### The effective electron mass, effective hole mass and band gap of single layers

Using Quantum ESPRESSO with LDA, the effective electron mass, effective hole mass and band gap were calculated for 9 single layers, and the table below gives the values. Before these calculations, all structures were relaxed with r2SCAN.

```
crystal     electron mass (mₑ)  hole mass (mₑ)  band gap (eV)
SiPH6F                     0.5            3.54           4.68
GePH6F                     0.5            3.54           4.08
PH6CF                      0.8            2.95           4.20
Mo4Te3Se4S                 0.7            0.68           1.25
Mo2TeSe2S                  0.5            0.64           1.37
ZrS3                       0.5            0.48           1.06
ZrTiS6                     0.6            0.46           0.49
ZrSn3S8                    0.4            0.35           0.60
HfSn3S8                    0.3            0.35           0.66
```

A tendency can be seen for the effective hole mass to be larger in crystals whose band gap is larger. For HfSn3S8 and ZrTiS6 the tendency does not hold. With 0.66 eV, the band gap of HfSn3S8 is larger than the 0.49 eV of ZrTiS6, yet its effective hole mass, 0.35 mₑ, is smaller than 0.46 mₑ. The 6 crystals that contain sulfur have a mean band gap of 0.91 eV, the others one of 4.32 eV.